### Summary of defect formation energy, maximum shift of a host atom and outward shift of the neighbours for aluminium vacancies

Below are the defect formation energy, maximum shift of a host atom and outward shift of the neighbours of 14 aluminium vacancies. All values were calculated with PBE in VASP 6.6.1.

| crystal | crystal structure | defect | defect formation energy (eV) | max. shift of a host atom (Å) | mean outward shift of neighbours (Å) |
|---|---|---|---|---|---|
| Al3Ga2InN6 | P3m1 | Al vacancy (site 2 of 3), cell of 35 atoms | 8.30 | 0.39 | 0.359 |
| Al2Ga3InN6 | P3m1 | Al vacancy (site 1 of 2), cell of 35 atoms | 8.32 | 0.36 | 0.326 |
| ScAlGa2O6 | R3 | Al vacancy, cell of 39 atoms | 11.28 | 0.27 | 0.231 |
| Al2GaN3 | P3m1 | Al vacancy (site 2 of 4), cell of 47 atoms | 8.75 | 0.22 | 0.217 |
| Al3InN4 | Pm-3m | Al vacancy, cell of 31 atoms | 4.83 | 0.21 | 0.192 |
| AlP | zinc blende | Al vacancy, cell of 53 atoms | 3.68 | 0.03 | −0.001 |
| AlCo | P4/mmm | Al vacancy, −0.5% biaxial strain in the (001) plane, cell of 31 atoms | 3.09 | 0.04 | −0.009 |
| Hf4Al2CN | P-3m1 | Al vacancy, cell of 31 atoms | 3.04 | 0.05 | −0.010 |
| Al2PtIr | P4/mmm | Al vacancy, cell of 31 atoms | 1.76 | 0.13 | −0.017 |
| TiTaAl4 | Amm2 | Al vacancy (site 3 of 4), cell of 35 atoms | 1.94 | 0.11 | −0.028 |
| Al | fcc | Al vacancy, cell of 26 atoms | 0.61 | 0.04 | −0.035 |
| Al3Cu | P4/mmm | Al vacancy (next to 8 Al and 4 Cu), cell of 31 atoms | 0.91 | 0.11 | −0.042 |
| AlIn3P4 | P-43m | Al vacancy, cell of 31 atoms | 5.00 | 0.06 | −0.059 |
| BaSrAl8 | C2/m | Al vacancy (site 2 of 3), cell of 29 atoms | 1.20 | 0.22 | −0.109 |

Where the outward shift of the neighbours was larger, the defect formation energy was usually higher too. One exception was the Al vacancy in Hf4Al2CN: its outward shift of the neighbours was larger than that of the Al vacancy in AlIn3P4 (−0.010 Å against −0.059 Å), yet its defect formation energy was lower (3.04 eV against 5.00 eV). The defect formation energy ranged from 0.61 eV for the Al vacancy in Al to 11.28 eV for the Al vacancy in ScAlGa2O6. Taken as a group, the 4 crystals that contain gallium averaged 9.16 eV in defect formation energy, the remaining ones 2.61 eV.